## Longitudinal speed of sound, volume per atom and Grüneisen parameter of crystals that contain boron

Here you will find 15 crystals that contain boron, each with its longitudinal speed of sound, volume per atom and Grüneisen parameter. None of these values are measured. They come from PBEsol calculations run in VASP 6.6.1.

```
crystal           longitudinal speed of sound (km/s)  volume per atom (Å³)  Grüneisen parameter at 300 K
AlGaBP3 (P3m1)                                   7.5                  17.3                         0.640
InBSb2 (P-4m2)                                   4.0                  25.4                         0.672
InBPN (R3m)                                      6.8                  13.7                         0.871
SrB6 (Pm-3m)                                     9.3                  10.4                         1.004
LuB2 (P6/mmm)                                    6.6                  10.9                         1.255
MgTi3B8 (P6/mmm)                                11.6                   8.6                         1.284
RuB2 (Fddd)                                      8.6                   8.8                         1.285
LuZr2B6 (R-3m)                                   8.4                  10.3                         1.304
Y2HfB6 (R-3m)                                    8.1                  11.1                         1.310
NbV2B6 (R-3m)                                   10.2                   8.2                         1.576
HfNbB4 (Pmmm)                                    8.1                   9.4                         1.593
Nb2VB6 (R-3m)                                    9.6                   8.7                         1.671
V2MoB6 (R-3m)                                   10.0                   8.0                         1.764
Ta2VB6 (R-3m)                                    7.7                   8.7                         1.809
FeW2B2 (Immm)                                    6.7                  10.1                         1.817
```

Across the table, a larger Grüneisen parameter tends to go with a smaller volume per atom. Compare FeW2B2 with MgTi3B8. Although FeW2B2 has the larger Grüneisen parameter (1.817, against 1.284), its volume per atom of 10.1 Å³ is larger than the 8.6 Å³ of MgTi3B8. The Grüneisen parameter ranges from 0.640 for AlGaBP3 to 1.817 for FeW2B2. The 4 crystals that contain vanadium have a mean Grüneisen parameter of 1.705. The others have a mean of 1.185.